## Calculated effective hole mass and minimum direct gap for crystals of four elements

Below you find the effective hole mass and minimum direct gap of 10 crystals of four elements. None of these values were measured. They were calculated with r2SCAN in VASP. Before these calculations, the structures were relaxed. The method used for that step was PBE. The mean atomic mass was not computed by the program. It is simply worked out from the formula.

| crystal | structure | hole mass (mₑ) | mean atomic mass (u) | minimum direct gap (eV) |
|---|---|---|---|---|
| KScHf2O6 | Pmm2 | 1.831 | 53.7 | 3.769 |
| HfSi4Ge6Sn | C222 | 0.589 | 70.4 | 0.455 |
| Y2ScAlO6 | R3 | 1.950 | 34.6 | 5.212 |
| LaAl2BiO6 | R3 | 2.485 | 49.8 | 3.745 |
| Na2TaSbO6 | R-3 | 2.598 | 44.5 | 3.389 |
| KZr2BiO6 | Amm2 | 1.830 | 52.7 | 4.329 |
| TiSnPb2O6 | I4mm | 0.735 | 67.7 | 2.566 |
| Mg2Cd2Te3Se | Amm2 | 0.341 | 91.9 | 1.622 |
| TaNb2VO10 | Pm | 2.567 | 41.3 | 1.967 |
| SiGePbO6 | P2 | 3.008 | 44.9 | 1.990 |

Let us start with the effective hole mass. SiGePbO6 has the largest effective hole mass in the table, at 3.008 mₑ. Mg2Cd2Te3Se has the smallest, at 0.341 mₑ. The mean atomic mass and the effective hole mass tend to move in opposite directions. Where the mean atomic mass is higher, the effective hole mass is usually smaller. A few crystals may not follow this. Take SiGePbO6 and Y2ScAlO6 as a counterexample. Their mean atomic mass values are 44.9 u and 34.6 u. Their effective hole mass values are 3.008 mₑ and 1.950 mₑ. So SiGePbO6 has the higher mean atomic mass, but its effective hole mass is larger.